Listed below are the band gap, ionisation energy and electron affinity of 6 sheets that contain antimony, each of them calculated at the WC level with Quantum ESPRESSO. Structural relaxation had been performed earlier with PBE, and the resulting crystal structures were used as they were.

| crystal | band gap (eV) | ionisation energy (eV) | electron affinity (eV) |
|---|---|---|---|
| BiSbTe2Se | 0.671 | 5.24 | 4.6 |
| Bi3SbTe3Se3 | 0.449 | 5.40 | 5.0 |
| BiSbTe3 | 0.732 | 5.26 | 4.5 |
| SbAsTe2Se | 0.656 | 5.00 | 4.3 |
| ScBiSb2Te4Se2 | 0.868 | 5.30 | 4.4 |
| BiSbS3 | 0.727 | 6.01 | 5.3 |

No clear relation between the electron affinity and the band gap emerges from these results.